Table of maximum atomic spin moment and maximum gap near the Fermi level for lithium vacancies

What follows is a table of maximum atomic spin moment and maximum gap near the Fermi level for 8 lithium vacancies, computed with VASP at the r2SCAN level. The crystal structures used here had already been relaxed with PBEsol before these calculations were run.

```
crystal    crystal structure                                      defect  max. spin moment of an atom (μB)  max. gap near the Fermi level (eV)
Li3VO4                Pmn2_1  Li vacancy (site 1 of 2), cell of 31 atoms                             0.191                               4.015
LiTaO3                   R3c                Li vacancy, cell of 39 atoms                             0.124                               3.946
LiNbO3                   R3c                Li vacancy, cell of 39 atoms                             0.109                               3.632
Li2NbSbO6                R-3                Li vacancy, cell of 39 atoms                             0.113                               3.220
RbLiSe                P4/nmm                Li vacancy, cell of 23 atoms                             0.127                               3.039
LiO                 P6_3/mmc  Li vacancy (site 1 of 2), cell of 31 atoms                             0.063                               2.960
LiMgN                   Pnma                Li vacancy, cell of 23 atoms                             0.135                               2.785
Li3N                  P6/mmm  Li vacancy (6-fold site), cell of 31 atoms                             0.322                               1.317
```

The maximum gap near the Fermi level ranges from 1.317 eV for the Li vacancy in Li3N up to 4.015 eV for the Li vacancy in Li3VO4. The maximum gaps near the Fermi level do not follow the maximum atomic spin moments in any clear way across this set. The mean maximum gap near the Fermi level is 3.555 eV among the 5 crystals that contain oxygen and 2.380 eV among the rest.